Using RPBE as implemented in SIESTA, the Fermi velocity, bulk modulus and density of states near the Fermi level were calculated for 8 crystals that contain hafnium. The results are shown below.

```
crystal	mean Fermi velocity (×10⁵ m/s)	bulk modulus (GPa)	DOS within 0.2 eV of the Fermi level (states/eV per atom)
HfN (WC type)	3.3	228.8	0.808
Hf2Co (antifluorite)	3.6	127.7	0.843
HfN (wurtzite)	4.1	180.2	0.714
HfN (NiAs type)	5.0	234.4	0.376
HfNbC2 (P4/mmm)	7.0	261.9	0.305
HfN (zinc blende)	7.4	190.0	0.323
HfAs (rock salt)	8.0	120.6	0.484
HfN (rock salt)	10.6	261.6	0.314
```

Of the crystals in the table, HfNbC2 has the highest bulk modulus, 261.9 GPa, and HfAs the lowest, 120.6 GPa. If we order the crystals by bulk modulus, the density of states near the Fermi level mostly falls along the list.

Not every pair follows this. Although HfN (WC type) has a higher bulk modulus than HfAs (228.8 GPa against 120.6 GPa), its density of states near the Fermi level is higher (0.808 states/eV per atom against 0.484 states/eV per atom). A mean bulk modulus of 219.0 GPa is found for the 5 crystals that contain nitrogen, and one of 170.1 GPa for the rest.